### Computed change in volume per atom and distance to the site's neighbours for a set of point defects in crystals that contain tin

Using SevenNet with SevenNet-0, I calculated the change in volume per atom and distance to the site's neighbours of 10 point defects in crystals that contain tin, and these are the values.

```
crystal     crystal structure                      defect  change in volume (%)  mean distance to neighbours (Å)
ZrSnTe                 P4/nmm  Pb-doped, cell of 24 atoms                  3.39                             3.27
Sn4PbSe5               I4/mmm                      20% Cl                  3.25                             3.16
Cd2Sn2Sb3P                 C2                    12.5% Bi                  1.64                             2.97
Si6Ge5Sn                   Cm  Bi-doped, cell of 24 atoms                  3.28                             2.72
GeSn              zinc blende  In-doped, cell of 32 atoms                 −0.32                             2.68
CdSnO3                   Pnma  Cu-doped, cell of 40 atoms                 −0.64                             2.64
Si3Ge4Sn                 P3m1  Mn-doped, cell of 32 atoms                  0.32                             2.38
Cu2ZnSnS4                 I-4  Ga-doped, cell of 32 atoms                 −1.61                             2.33
GeSn4C3                 P-43m                    6.25% Ga                 −1.64                             2.19
SiGe2Sn3N8                 Pm                     16.7% V                 −2.21                             1.84
```

- Broadly, the distance to the site's neighbours rises with the change in volume per atom across the table, though not in every case.
- Bi-doped Si6Ge5Sn and Sn4PbSe5 with 20% Cl go against this. Bi-doped Si6Ge5Sn has the larger change in volume per atom of the two (3.28 % against 3.25 %), but its distance to the site's neighbours of 2.72 Å is smaller than the 3.16 Å of Sn4PbSe5 with 20% Cl.
- Pb-doped ZrSnTe has the largest distance to the site's neighbours in the table (3.27 Å), and SiGe2Sn3N8 with 16.7% V has the smallest distance to the site's neighbours (1.84 Å).
- Split by whether they contain germanium, the crystals give mean distances to the site's neighbours of 2.36 Å (the 5 that do) and 2.87 Å (the rest).